# Calculated values: band gap and electron affinity of films that contain gallium

Here are band gap and electron affinity of 6 films that contain gallium. Every number comes from a PBE calculation in SIESTA. All calculations use structures relaxed previously with r2SCAN.

```
crystal            crystal structure    film  band gap (eV)  electron affinity (eV)
Al4GaSb4As(010)                   Cm   6.5 Å          0.186                   4.644
GaSb(110)                zinc blende   8.8 Å          0.648                   3.773
GaInBiAs(11-20)                  R3m  13.2 Å          0.341                   3.892
AlGaO3(010)                       Cc   5.6 Å          3.198                   3.776
AlGaIn4As6(010)                   Cm   6.3 Å          0.562                   4.245
AlGa2Sb2As(11-20)               P3m1   8.5 Å          0.881                   3.767
```

Electron affinity and band gap run against each other here: a larger electron affinity mostly comes with a smaller band gap. AlGaO3(010) goes against this: its electron affinity is larger than that of GaSb(110) (3.776 eV against 3.773 eV), yet its band gap is larger (3.198 eV against 0.648 eV).